We calculate the density and elastic constant C12 of 10 elemental crystals with SevenNet-0, using SevenNet, and collect the results below.

```
crystal  structure  density (g/cm³)  C12 (GPa)
Au             bcc            17.90     131.53
Au          I4/mmm            17.79     124.87
Mo             bcc            10.03     217.31
Ag             bcc             9.89      92.71
Co             hcp             9.08      62.40
Fe             bcc             8.05      83.15
Sb             bcc             7.46      47.57
As           Pm-3m             6.12      −5.00
Sn         diamond             5.38      30.14
Mg             bcc             1.77      33.31
```

Crystals with a higher density mostly have a higher elastic constant C12 as well. As and Mg go the other way. As has the higher density, 6.12 g/cm³ against 1.77 g/cm³, and still its elastic constant C12 is lower, −5.00 GPa against 33.31 GPa. Au (bcc) has the highest density in the table, at 17.90 g/cm³, and Mg the lowest, at 1.77 g/cm³.